**Calculated minimum direct gaps of crystals of two elements**

For 8 crystals of two elements, the table gives the minimum direct gaps as calculated with vdW-DF-cx in VASP 6.6.1. The geometries come from an earlier relaxation with r2SCAN. The mean atomic mass comes from the formula alone, not from the calculations.

| crystal | minimum direct gap (eV) | mean atomic mass (u) |
|---|---|---|
| TiO2 (Pbca) | 2.2 | 26.6 |
| HfO2 (P2_1/c) | 4.1 | 70.2 |
| Ag2S (Cmcm) | 1.2 | 82.6 |
| InP (wurtzite) | 0.6 | 72.9 |
| FeB2 (Pnma) | 0.6 | 25.8 |
| HfO2 (Pnma) | 3.4 | 70.2 |
| Si3Ge5 (Pmm2) | 0.5 | 55.9 |
| ZrO2 (Pca2_1) | 4.0 | 41.1 |

In this table, the minimum direct gap and the mean atomic mass show no clear relation. The minimum direct gap ranges from 0.5 eV for Si3Ge5 to 4.1 eV for HfO2 (P2_1/c).